The table below lists the electron affinity, band gap and ionisation energy of 8 sheets that contain oxygen, which I calculated with LDA in CP2K 2026.2. For the structures I relied on a prior relaxation with rev-vdW-DF2, a separate method from the one behind these numbers.

| crystal | form | electron affinity (eV) | band gap (eV) | ionisation energy (eV) |
|---|---|---|---|---|
| MoO3 | 2 layers | 7.136 | 1.6 | 8.70 |
| V2NiO6 | 2 layers | 5.925 | 0.6 | 6.52 |
| V2PbO6 | single layer | 5.609 | 2.2 | 7.80 |
| TiGeO3 | 2 layers | 4.078 | 1.4 | 5.48 |
| Tl4O3 | single layer | 3.878 | 1.0 | 4.88 |
| AgPb4ClO4 | 2 layers | 3.336 | 2.3 | 5.64 |
| PbSeO3 | single layer | 2.669 | 3.6 | 6.25 |
| NiH2O2 | 2 layers | 1.251 | 1.0 | 2.23 |

The ionisation energy ranges from 2.23 eV for NiH2O2 up to 8.70 eV for MoO3. If I compare two crystals from the table, the one with the higher ionisation energy more often than not has the larger electron affinity. Compare PbSeO3 and TiGeO3. The ionisation energy is 6.25 eV for PbSeO3 and 5.48 eV for TiGeO3, the electron affinity 2.669 eV and 4.078 eV. Here the crystal with the higher ionisation energy has the smaller electron affinity, contrary to the trend.